**Point defects in crystals that contain niobium compared by substitution energy and density of states near the Fermi level**

Given: the substitution energy and density of states near the Fermi level of 9 point defects in crystals that contain niobium, as calculated with PBE+D3(BJ) in GPAW.

| crystal | crystal structure | defect | substitution energy (eV) | DOS within 0.4 eV of the Fermi level (states/eV per atom) |
|---|---|---|---|---|
| NbMoSeS3 | P3m1 | As-doped, cell of 24 atoms | 1.5 | 0.41 |
| NbWMo2S8 | P3m1 | Bi-doped, cell of 36 atoms | 5.3 | 0.28 |
| TaNbW2S8 | Cm | Sc-doped, cell of 24 atoms | −0.6 | 0.45 |
| NbWTeSe3 | Pm | As-doped, cell of 24 atoms | 0.8 | 0.53 |
| NbMo3Se4S4 | P3m1 | Br-doped, cell of 36 atoms | 0.6 | 0.31 |
| HfNbS4 | P-3m1 | V-doped, cell of 24 atoms | 0.7 | 0.32 |
| TaNbTe2Se2 | P-6m2 | As-doped, cell of 24 atoms | 1.5 | 0.70 |
| NbMoS4 | Pmma | Bi-doped, cell of 24 atoms | 5.5 | 0.41 |
| NbMoSe3S | P3m1 | I-doped, cell of 24 atoms | 0.5 | 0.35 |

Across this table, substitution energy and density of states near the Fermi level vary without a clear connection. Each defect is neutral, and its energy is taken for atoms exchanged with the pure elements.